The table lists the density and band gap of 11 crystals that contain magnesium, calculated with rev-vdW-DF2 in VASP 6.6.1.

| crystal | structure | density (g/cm³) | band gap (eV) |
|---|---|---|---|
| Mg3H4O5 | P-3m1 | 2.603 | 3.91 |
| MgTiO3 | P4mm | 3.203 | 2.83 |
| Li2MgCdF6 | P4/mmm | 3.008 | 2.31 |
| MgSnO2 | Imma | 4.289 | 1.80 |
| MgAu2F12 | P-4m2 | 4.608 | 1.26 |
| Mg3CdS4 | P4mm | 2.483 | 0.51 |
| MgIn2Se4 | R-3m | 4.898 | 0.27 |
| Mg2Ge2Te3Se3 | Cm | 5.045 | 0.00 |
| MgSn3O4 | P4/mmm | 5.552 | 0.00 |
| MgPbSeS | Pm | 5.737 | 0.00 |
| Mg2CdGeSe4 | Cm | 5.220 | 0.00 |

Of all entries, MgPbSeS has the highest density (5.737 g/cm³) and Mg3CdS4 the lowest density (2.483 g/cm³). There is a tendency for the density to be lower when the band gap is larger. MgTiO3 and Mg3CdS4 go against this tendency. MgTiO3 has the larger band gap (2.83 eV against 0.51 eV), yet its density is higher: 3.203 g/cm³ against 2.483 g/cm³. The 4 crystals that contain selenium have a mean density of 5.225 g/cm³, the others a mean of 3.678 g/cm³.